For 15 crystals that contain molybdenum, the mean nearest-neighbour distance and minimum optical phonon frequency were calculated in UPET with PET-OMat-S. The results are tabulated here.

\begin{tabular}{lrrr}
\hline
crystal & structure & mean nearest-neighbour distance (Å) & min. optical phonon at Γ (cm⁻¹) \\
\hline
WMoO6 & P4/nmm & 1.8392 & -116 \\
MoTe2O9 & P-3m1 & 1.9039 & -139 \\
NbMn2MoO8 & Pm & 1.9349 & 39 \\
Ti2Mo2CN & I-4m2 & 2.0224 & 117 \\
MoSnO4 & Cmmm & 2.0545 & -285 \\
TaMoN2 & P-6 & 2.0591 & 137 \\
Mo8N5 & Cmmm & 2.1282 & -171 \\
Ta2WMo3C6 & Cm & 2.1452 & 39 \\
TaWMoC2 & R3m & 2.1493 & 94 \\
Co2NiMo & Pmm2 & 2.4657 & 117 \\
NbMo3Si3Ge & Pm & 2.5266 & 99 \\
AlMo2 & I4/mmm & 2.6846 & 173 \\
VMo3 & Fm-3m & 2.6999 & 215 \\
Nb2W3Mo2 & C2/m & 2.7654 & 110 \\
TaNbMo2 & Pmmm & 2.7737 & 147 \\
\hline
\end{tabular}

In most cases, the mean nearest-neighbour distance is larger where the minimum optical phonon frequency is higher. One case against the trend: for Ti2Mo2CN the minimum optical phonon frequency is 117 cm⁻¹ and the mean nearest-neighbour distance is 2.0224 Å, for Ta2WMo3C6 the minimum optical phonon frequency is 39 cm⁻¹ and the mean nearest-neighbour distance is 2.1452 Å. The higher minimum optical phonon frequency here comes with the smaller mean nearest-neighbour distance. The largest mean nearest-neighbour distance belongs to TaNbMo2, at 2.7737 Å. The smallest mean nearest-neighbour distance belongs to WMoO6, at 1.8392 Å.

Phonon table: negative values mark imaginary frequencies. Any imaginary frequency indicates that the structure is not stable in this arrangement.